Bulk modulus, longitudinal speed of sound, shear modulus and volume per atom in a set of crystals that contain niobium

What follows is a table of 12 crystals that contain niobium with their bulk modulus, longitudinal speed of sound, shear modulus and volume per atom. None of the values is measured. All were calculated at the PBE level using VASP.

```
crystal     structure  bulk modulus (GPa)  longitudinal speed of sound (km/s)  shear modulus (GPa)  volume per atom (Å³)
Ti2NbB6          R-3m               266.7                              10.509                  238                 8.851
HfTaNbC3         I4mm               287.8                               6.947                  205                11.631
NbIr3      Cu3Au type               316.9                               5.650                  204                15.072
Nb4C3N          Pm-3m               303.7                               8.483                  196                11.135
Ta2NbSi6         C222               182.2                               6.878                  141                14.680
NbAlFe2       Heusler               212.2                               7.164                  128                12.894
NbWO4            Cmmm               257.6                               7.197                  121                11.653
NbVP2            Imm2               181.3                               7.489                  109                14.691
TaNb3P4          Pmm2               190.9                               6.652                  108                15.957
Na2TaNbO6        P4/m               135.8                               7.028                  107                12.240
Nb6AuPt          Pm-3               195.7                               5.204                   80                17.647
TaNb2          I4/mmm               180.1                               4.652                   47                18.139
```

- If we compare the shear modulus with the bulk modulus, we find that the two rise together for the most part.
- NbVP2 does not fit this tendency: its shear modulus is higher than that of Nb6AuPt (109 GPa against 80 GPa), yet its bulk modulus is lower (181.3 GPa against 195.7 GPa).
- We see the same kind of departure with Ti2NbB6 and NbIr3. Here the shear modulus is higher for Ti2NbB6 (238 GPa) than for NbIr3 (204 GPa), and still the bulk modulus of Ti2NbB6 is lower, at 266.7 GPa as opposed to 316.9 GPa for NbIr3.
- Of all the crystals listed, Ti2NbB6 has the highest shear modulus (238 GPa) and TaNb2 the lowest (47 GPa).

As a rule, PBE gives volumes a little larger than measurement, so the densities it gives are a little too low.